For 18 elemental crystals we calculated the mean nearest-neighbour distance, density of states near the Fermi level and Fermi velocity with MS2, using GPAW. The results are collected in the table below.

| crystal | mean nearest-neighbour distance (Å) | DOS within 0.2 eV of the Fermi level (states/eV per atom) | mean Fermi velocity (×10⁵ m/s) |
|---|---|---|---|
| Fe (bcc) | 2.430 | 0.83 | 4.7 |
| Li (fcc) | 3.044 | 0.48 | 8.2 |
| Ge (I4_1/amd) | 2.645 | 0.38 | 13.9 |
| V (bcc) | 2.588 | 1.77 | 3.9 |
| Ba (fcc) | 4.525 | 1.61 | 2.3 |
| Cu (fcc) | 2.518 | 0.30 | 11.0 |
| Al (P6_3/mmc) | 2.838 | 0.40 | 13.2 |
| Bi (Pm-3m) | 3.216 | 0.52 | 17.6 |
| Ru (fcc) | 2.667 | 1.03 | 7.0 |
| Pt (bcc) | 2.696 | 0.88 | 7.5 |
| Al (fcc) | 2.842 | 0.39 | 15.1 |
| Sn (I4_1/amd) | 3.008 | 0.45 | 13.2 |
| Ta (fcc) | 2.952 | 1.18 | 5.8 |
| Au (fcc) | 2.895 | 0.28 | 13.5 |
| Ir (fcc) | 2.700 | 0.86 | 8.2 |
| Ta (bcc) | 2.840 | 1.29 | 6.2 |
| Co (bcc) | 2.426 | 0.89 | 5.1 |
| Ca (fcc) | 3.908 | 1.02 | 4.3 |

There is no clear connection here between Fermi velocity and mean nearest-neighbour distance. The largest mean nearest-neighbour distance in the table belongs to Ba, and the smallest mean nearest-neighbour distance belongs to Co.